Below, 8 crystals of space group I-42d are listed together with their mean nearest-neighbour distance and elastic constant C13. All values were obtained from calculations with PBEsol in VASP.

```
crystal	mean nearest-neighbour distance (Å)	C13 (GPa)
MgCdSe2	2.585	44
MgCdTe2	2.793	34
CdSiSb2	2.643	41
AlAuTe2	2.660	49
MgCdO2	2.030	103
AgPN2	1.822	166
MgCdS2	2.464	53
GaAgTe2	2.663	41
```

Crystals with a higher elastic constant C13 tend to have a smaller mean nearest-neighbour distance. One departure is seen for AlAuTe2, whose elastic constant C13 of 49 GPa is higher than the 44 GPa of MgCdSe2, while its mean nearest-neighbour distance of 2.660 Å is larger than the 2.585 Å of MgCdSe2. The mean nearest-neighbour distance ranges from 1.822 Å for AgPN2 to 2.793 Å for MgCdTe2.